**Calculated density and volume per atom for crystals of two elements**

We calculated the density and volume per atom for 14 crystals of two elements, using vdW-DF3-opt1 in Quantum ESPRESSO 7.5, and collected the results in the table that follows.

| crystal | density (g/cm³) | volume per atom (Å³) |
|---|---|---|
| CoW (Pmma) | 15.8 | 12.751 |
| WGe2 (I4/mmm) | 12.2 | 14.925 |
| TiTa (P-3m1) | 10.9 | 17.468 |
| TiTa (P-6m2) | 10.9 | 17.471 |
| WSi2 (I4/mmm) | 9.8 | 13.612 |
| PbO (P4/nmm) | 9.3 | 19.894 |
| HgSe (P3_221) | 9.0 | 25.873 |
| PbS (CsCl type) | 8.5 | 23.464 |
| V3Ni2 (I4/mmm) | 7.6 | 11.772 |
| Cu2O (Pn-3m) | 6.3 | 12.667 |
| Sb2Se3 (P-3m1) | 5.8 | 27.347 |
| BAs (wurtzite) | 5.2 | 13.775 |
| MgTe (R3m) | 3.8 | 33.415 |
| BP (wurtzite) | 3.0 | 11.644 |

If you try to line up the volumes per atom against the densities, no clear pattern comes out for these crystals. It helps to remember that density is the mean atomic mass over the volume per atom, and if the mass is in u and the volume in Å³, a factor of 1.6605 turns the result into g/cm³.

The volume per atom of CoW is 12.751 Å³ and that of Cu2O is 12.667 Å³, about the same. Their densities, though, come out quite different: 15.8 g/cm³ and 6.3 g/cm³. If you run down the column, MgTe has the largest volume per atom at 33.415 Å³, and BP has the smallest at 11.644 Å³.